### Computed density and minimum direct gap for crystals that contain selenium

For 7 crystals that contain selenium, the table gives the density and minimum direct gap obtained from LDA calculations in SIESTA 5.4.2. From the formula alone follows the mean atomic mass, which is therefore not a calculated quantity. Volumes from LDA are usually slightly smaller than measured ones, which makes the densities slightly too high.

| crystal | structure | density (g/cm³) | minimum direct gap (eV) | mean atomic mass (u) |
|---|---|---|---|---|
| Mg5Te3Se2 | I-4m2 | 3.655 | 2.115 | 66 |
| Mg5TeSe2S2 | Imm2 | 3.044 | 1.843 | 47 |
| MgIn2Se4 | R-3m | 5.114 | 0.198 | 81 |
| Al4Se3S | P3m1 | 3.346 | 2.164 | 47 |
| LiAl2AgSe4 | I-4 | 4.372 | 2.191 | 61 |
| Na2Se | antifluorite | 2.799 | 2.113 | 42 |
| ZrHfSe2S2 | P3m1 | 6.139 | 1.042 | 82 |

Taken over the whole table, a higher mean atomic mass is mostly found together with a higher density. An exception is LiAl2AgSe4 against Mg5Te3Se2: LiAl2AgSe4 has the higher density of the two (4.372 g/cm³ against 3.655 g/cm³), yet its mean atomic mass of 61 u is lower than that of Mg5Te3Se2 (66 u). Compared with LiAl2AgSe4, Mg5Te3Se2 has heavier atoms but a lower density, since they take up more room (30.086 Å³ against 23.009 Å³ per atom). The density ranges from 2.799 g/cm³ for Na2Se to 6.139 g/cm³ for ZrHfSe2S2.